# Density, lattice parameter a and density of states near the Fermi level in a set of crystals of space group I4mm

The table below lists density, lattice parameter a and density of states near the Fermi level for 9 crystals of space group I4mm, calculated with LDA in CP2K. The mean atomic mass needs no calculation, since it follows from the formula of each crystal.

| crystal | mean atomic mass (u) | density (g/cm³) | a (Å) | DOS within 0.2 eV of the Fermi level (states/eV per atom) |
|---|---|---|---|---|
| YScBN3 | 31.12 | 4.57 | 3.39 | 0.05 |
| SnP | 74.84 | 5.85 | 3.78 | 0.23 |
| CaFe2AsP | 51.53 | 5.94 | 3.82 | 0.45 |
| CuSnO2 | 53.56 | 5.97 | 3.77 | 0.52 |
| Cd4SnTe2S3 | 91.97 | 6.56 | 4.03 | 0.21 |
| SnAs | 96.82 | 6.81 | 3.92 | 0.25 |
| ZrAlMoN3 | 42.70 | 7.16 | 3.03 | 0.41 |
| LaGa3Cu | 82.33 | 7.51 | 4.23 | 0.29 |
| GaMoAs | 80.20 | 9.10 | 3.26 | 0.23 |

Density of states near the Fermi level and density do not appear to be connected in any clear way here. The highest density of states near the Fermi level in the table belongs to CuSnO2 (0.52 states/eV per atom), the lowest to YScBN3 (0.05 states/eV per atom).